### Formation energies across crystals of space group Pmn2_1

Below are formation energies of 10 crystals of space group Pmn2_1. None of the values is measured. They were computed in SevenNet 0.13.0 with SevenNet-l3i5. Unlike the other columns, the mean atomic mass is taken from the formula.

```
crystal	mean atomic mass (u)	formation energy (eV/atom)
MgZnO2	30.42	-2.02
ZrTiO4	33.85	-3.12
Al2CoCu	44.11	-0.38
Si3Sn	50.74	0.15
Co2SiGe	54.65	-0.37
GaCd2AgS4	66.33	-0.58
NiIrGe2	99.04	-0.35
FeBiCl	100.09	-0.08
FeBiBr	114.91	-0.04
FeBiI	130.58	0.14
```

The highest formation energy belongs to Si3Sn, at 0.15 eV/atom. The lowest belongs to ZrTiO4, at −3.12 eV/atom. The mean atomic mass and the formation energy tend to rise together. Crystals with a higher mean atomic mass mostly have a higher formation energy.

The trend fails for NiIrGe2 and Si3Sn. By mean atomic mass, NiIrGe2 is ahead: 99.04 u against 50.74 u. By formation energy, the result is lower for NiIrGe2: −0.35 eV/atom against 0.15 eV/atom. Down one group: FeBiCl −0.08 eV/atom, FeBiBr −0.04 eV/atom, FeBiI 0.14 eV/atom. The formation energy rises at each step. The 3 crystals that contain bismuth have a mean formation energy of 0.01 eV/atom. The others average −0.95 eV/atom.